This table contains 8 zirconium vacancies with their defect formation energy and outward shift of the neighbours, calculated with PBEsol in Quantum ESPRESSO.

```
crystal  crystal structure                                       defect  defect formation energy (eV)  mean outward shift of neighbours (Å)
ZrZn2          cubic Laves                 Zr vacancy, cell of 23 atoms                         0.893                                 -0.02
ZrSi2                 Cmcm                 Zr vacancy, cell of 29 atoms                         1.586                                 -0.13
Zr3Sn                Pm-3n                 Zr vacancy, cell of 31 atoms                         1.794                                 -0.01
Zr2HfN3             I4/mmm                 Zr vacancy, cell of 29 atoms                         2.900                                  0.08
Zr6P2O                C2/m  Zr vacancy (15-fold site), cell of 26 atoms                         3.147                                  0.07
ZrV              CsCl type                 Zr vacancy, cell of 31 atoms                         3.253                                  0.04
ZrTiC2                R-3m                 Zr vacancy, cell of 27 atoms                         9.050                                  0.07
Zr3TiO8              I-42m   Zr vacancy (8-fold site), cell of 23 atoms                        16.681                                  0.21
```

The largest outward shift of the neighbours in the table is that of the Zr vacancy in Zr3TiO8 (0.21 Å), the smallest that of the Zr vacancy in ZrSi2 (-0.13 Å). Crystals with a larger outward shift of the neighbours tend to have a higher defect formation energy. One exception: outward shift of the neighbours is 0.08 Å for the Zr vacancy in Zr2HfN3 and 0.04 Å for the Zr vacancy in ZrV, while defect formation energy is 2.900 eV for the Zr vacancy in Zr2HfN3 and 3.253 eV for the Zr vacancy in ZrV, so the defect formation energy of the Zr vacancy in Zr2HfN3 is lower despite its larger outward shift of the neighbours.

Defect energies are for neutral defects, with atoms exchanged with the pure elements.